## Computed mean nearest-neighbour distance and maximum zone-centre phonon frequency without LO shift for crystals of space group P-4m2

Using PET-MAD-S 1.6+D3(BJ) in UPET, we calculated the mean nearest-neighbour distance and maximum zone-centre phonon frequency without LO shift of 9 crystals of space group P-4m2, and the results are listed below.

```
crystal     mean nearest-neighbour distance (Å)  max. phonon at Γ, no LO shift (cm⁻¹)
HgZnTe2                                  2.6865                                   179
In3AuP2Te2                               2.6221                                   306
LiIn3P2Te2                               2.6104                                   363
Hg2SeS                                   2.5913                                   224
Cd2SeS                                   2.5660                                   256
AlInAs2                                  2.5017                                   353
Zn2SeS                                   2.3626                                   290
GePbC2                                   2.0786                                   607
ScAlN2                                   1.9600                                   688
```

In most cases, the crystals with a larger mean nearest-neighbour distance show a lower maximum zone-centre phonon frequency without LO shift. Exceptions exist. For LiIn3P2Te2, the mean nearest-neighbour distance is 2.6104 Å and the maximum zone-centre phonon frequency without LO shift 363 cm⁻¹, for Zn2SeS they are 2.3626 Å and 290 cm⁻¹, so the mean nearest-neighbour distance of LiIn3P2Te2 is larger while its maximum zone-centre phonon frequency without LO shift is higher. At the top end of the maximum zone-centre phonon frequency without LO shift range sits ScAlN2 with 688 cm⁻¹, and at the bottom end sits HgZnTe2 with 179 cm⁻¹. On average, the maximum zone-centre phonon frequency without LO shift is 257 cm⁻¹ for the 3 crystals that contain sulfur, and 416 cm⁻¹ for the others.